Values of substitution energy and density of states near the Fermi level were computed with PBEsol in SIESTA 5.4.2 for 9 point defects in crystals that contain nickel. They are listed below.

| crystal | crystal structure | defect | substitution energy (eV) | DOS within 0.4 eV of the Fermi level (states/eV per atom) |
|---|---|---|---|---|
| CoNi3Si8 | Pm-3m | Al-doped, cell of 24 atoms | 3.30 | 0.289 |
| CoNi3Si4 | Pm | Al-doped, cell of 32 atoms | 0.24 | 0.297 |
| In2Ni | I4/mcm | Au-doped, cell of 24 atoms | -0.01 | 0.484 |
| CaNi4Si2Pb | P-6m2 | Cu-doped, cell of 32 atoms | 0.53 | 0.586 |
| NiCu2SnSe4 | I-4 | Al-doped, cell of 32 atoms | -0.96 | 0.631 |
| ScNi2 | cubic Laves | Hf-doped, cell of 24 atoms | 0.02 | 0.767 |
| TlNi2S2 | I4/mmm | Fe-doped, cell of 25 atoms | -0.25 | 0.870 |
| Ni | fcc | Zn-doped, cell of 27 atoms | -0.53 | 1.460 |
| NiPd | WC type | Au-doped, cell of 36 atoms | -0.08 | 1.587 |

There is a tendency for the substitution energy to be lower in crystals whose density of states near the Fermi level is higher. One exception is Au-doped NiPd. Its density of states near the Fermi level is higher than that of Al-doped NiCu2SnSe4 (1.587 states/eV per atom against 0.631 states/eV per atom), but its substitution energy, -0.08 eV, is higher than that of Al-doped NiCu2SnSe4, -0.96 eV. The substitution energy is highest for Al-doped CoNi3Si8 (3.30 eV) and lowest for Al-doped NiCu2SnSe4 (-0.96 eV). Separating the 3 crystals that contain silicon from the others gives mean substitution energies of 1.36 eV and -0.30 eV, respectively.

The defects are neutral, and their energies are for atoms exchanged with the pure elements.